## Ionisation energy, minimum direct gap, surface energy and electron affinity across a set of films with (010) faces

In Quantum ESPRESSO, with PBEsol, the ionisation energy, minimum direct gap, surface energy and electron affinity were calculated for 9 films with (010) faces, and the table reports the results.

| crystal | crystal structure | film | ionisation energy (eV) | minimum direct gap (eV) | surface energy (J/m²) | electron affinity (eV) |
|---|---|---|---|---|---|---|
| AlAuS3(010) | Cc | 5.6 Å | 6.197 | 1.35 | 0.282 | 5.058 |
| Zn2SeS(010) | Cm | 7.8 Å | 5.949 | 2.36 | 0.397 | 3.594 |
| AlGa2InP4(010) | Cm | 7.8 Å | 5.553 | 1.79 | 0.727 | 3.885 |
| BaTiAg2Se4(010) | I222 | 11.2 Å | 5.485 | 0.69 | 0.198 | 4.798 |
| GaCuSeS(010) | Cc | 7.7 Å | 5.266 | 1.28 | 0.459 | 3.985 |
| CdHg2Te3(010) | Imm2 | 20.7 Å | 4.973 | 0.31 | 0.180 | 4.665 |
| Mg4ZnO5(010) | Immm | 6.3 Å | 4.970 | 2.71 | 0.953 | 2.260 |
| ScIn2Cu3O6(010) | C2/m | 4.9 Å | 4.625 | 0.81 | 1.015 | 3.861 |
| Li2PdO2(010) | Immm | 5.7 Å | 4.146 | 1.46 | 0.713 | 3.038 |

Among these crystals, ScIn2Cu3O6(010) has the highest surface energy, at 1.015 J/m², while CdHg2Te3(010) has the lowest, at 0.180 J/m². Crystals with a higher surface energy mostly have a smaller electron affinity. The tendency does not hold for AlAuS3(010) and CdHg2Te3(010). Of the two, AlAuS3(010) has the higher surface energy (0.282 J/m² against 0.180 J/m²), while its electron affinity is larger: 5.058 eV against 4.665 eV. On average, the surface energy is 0.894 J/m² for the 3 crystals that contain oxygen and 0.374 J/m² for the rest.